The table lists 13 crystals of space group Pmm2. For each, it gives the maximum zone-centre phonon frequency without LO shift, minimum optical phonon frequency and mean nearest-neighbour distance. All values were calculated with PET-OMat-S in UPET 0.3.1.

```json
[
  {"crystal": "Ba2VAlO6", "max. phonon at Γ, no LO shift (cm⁻¹)": 685.10, "min. optical phonon at Γ (cm⁻¹)": -310, "mean nearest-neighbour distance (Å)": 2.0497},
  {"crystal": "HfSi5Ge2C4", "max. phonon at Γ, no LO shift (cm⁻¹)": 720.46, "min. optical phonon at Γ (cm⁻¹)": 39, "mean nearest-neighbour distance (Å)": 2.0533},
  {"crystal": "KScHf2O6", "max. phonon at Γ, no LO shift (cm⁻¹)": 754.17, "min. optical phonon at Γ (cm⁻¹)": 19, "mean nearest-neighbour distance (Å)": 2.1058},
  {"crystal": "TaSiSnC", "max. phonon at Γ, no LO shift (cm⁻¹)": 806.61, "min. optical phonon at Γ (cm⁻¹)": 66, "mean nearest-neighbour distance (Å)": 2.1427},
  {"crystal": "KLaHf2O6", "max. phonon at Γ, no LO shift (cm⁻¹)": 755.39, "min. optical phonon at Γ (cm⁻¹)": 40, "mean nearest-neighbour distance (Å)": 2.1931},
  {"crystal": "LuGaAsP", "max. phonon at Γ, no LO shift (cm⁻¹)": 298.13, "min. optical phonon at Γ (cm⁻¹)": 56, "mean nearest-neighbour distance (Å)": 2.5209},
  {"crystal": "Ge7Pb", "max. phonon at Γ, no LO shift (cm⁻¹)": 263.75, "min. optical phonon at Γ (cm⁻¹)": 39, "mean nearest-neighbour distance (Å)": 2.5354},
  {"crystal": "In4Ni6AgPd", "max. phonon at Γ, no LO shift (cm⁻¹)": 252.06, "min. optical phonon at Γ (cm⁻¹)": -34, "mean nearest-neighbour distance (Å)": 2.5624},
  {"crystal": "Al6Sb5P", "max. phonon at Γ, no LO shift (cm⁻¹)": 392.61, "min. optical phonon at Γ (cm⁻¹)": 49, "mean nearest-neighbour distance (Å)": 2.5924},
  {"crystal": "MnFeNi3Pd3", "max. phonon at Γ, no LO shift (cm⁻¹)": 242.62, "min. optical phonon at Γ (cm⁻¹)": 108, "mean nearest-neighbour distance (Å)": 2.5982},
  {"crystal": "CdSnSeS", "max. phonon at Γ, no LO shift (cm⁻¹)": 207.90, "min. optical phonon at Γ (cm⁻¹)": 33, "mean nearest-neighbour distance (Å)": 2.6831},
  {"crystal": "TaNbIrRu5", "max. phonon at Γ, no LO shift (cm⁻¹)": 192.39, "min. optical phonon at Γ (cm⁻¹)": 102, "mean nearest-neighbour distance (Å)": 2.7537},
  {"crystal": "Sr2Mn2SiGe", "max. phonon at Γ, no LO shift (cm⁻¹)": 306.26, "min. optical phonon at Γ (cm⁻¹)": 79, "mean nearest-neighbour distance (Å)": 2.7738}
]
```

Among these crystals, Sr2Mn2SiGe has the largest mean nearest-neighbour distance. Ba2VAlO6 has the smallest one. A higher maximum zone-centre phonon frequency without LO shift mostly goes with a smaller mean nearest-neighbour distance. The link is not strict. An exception is TaSiSnC compared with Ba2VAlO6. Its maximum zone-centre phonon frequency without LO shift is higher: 806.61 cm⁻¹ versus 685.10 cm⁻¹. Its mean nearest-neighbour distance is larger: 2.1427 Å versus 2.0497 Å. A further exception follows. For Sr2Mn2SiGe, the maximum zone-centre phonon frequency without LO shift is 306.26 cm⁻¹. For In4Ni6AgPd, it is 252.06 cm⁻¹. So Sr2Mn2SiGe has the higher maximum zone-centre phonon frequency without LO shift. But the mean nearest-neighbour distance of Sr2Mn2SiGe is larger, at 2.7738 Å against 2.5624 Å for In4Ni6AgPd. The table lists frequencies as negative numbers in some rows. By convention, a negative value marks an imaginary frequency. So the structure is not stable in this form. Some crystals in this list exist only on paper. Whether the others can all be made is not shown by these calculations.